# Calculated net spin moment per atom, band gap and volume per atom of crystals of space group Pmmm that contain oxygen

We calculated the net spin moment per atom, band gap and volume per atom of 7 crystals of space group Pmmm that contain oxygen with PBEsol as implemented in Quantum ESPRESSO, and the table that follows reports the values obtained. The mean atomic mass in the table is not a result of the calculations but follows directly from the chemical formula.

| crystal | mean atomic mass (u) | net moment per atom (μB) | band gap (eV) | volume per atom (Å³) |
|---|---|---|---|---|
| CdFeTeO | 78.0 | 0.00 | 0.0 | 18.03 |
| SrCaTiRuO6 | 37.3 | 0.01 | 0.0 | 11.57 |
| Ti2NbVO8 | 30.6 | 0.13 | 0.0 | 10.58 |
| TiNbVWO8 | 42.0 | 0.19 | 0.0 | 10.71 |
| TiNbV2O8 | 30.9 | 0.23 | 0.0 | 10.39 |
| NbV3O8 | 31.1 | 0.31 | 0.0 | 10.23 |
| ZrHfMo2O8 | 49.1 | 0.33 | 0.2 | 10.27 |

The volume per atom of CdFeTeO, 18.03 Å³, is the largest in the set, whereas that of NbV3O8, 10.23 Å³, is the smallest. On the whole, the volume per atom is smaller where the net spin moment per atom is larger, even if not every pair of crystals follows this pattern. An exception to the trend appears when TiNbVWO8 is compared with Ti2NbVO8. The net spin moment per atom of TiNbVWO8, 0.19 μB, is larger than that of Ti2NbVO8, 0.13 μB, and still its volume per atom is larger, 10.71 Å³ against 10.58 Å³. If only the 4 crystals that contain niobium are considered, the average volume per atom is 10.48 Å³, whereas the other crystals give an average of 13.29 Å³. Band gaps calculated with PBEsol are usually smaller than measured ones. These results say nothing about whether all of the crystals can be made, and some of them have so far existed only on paper.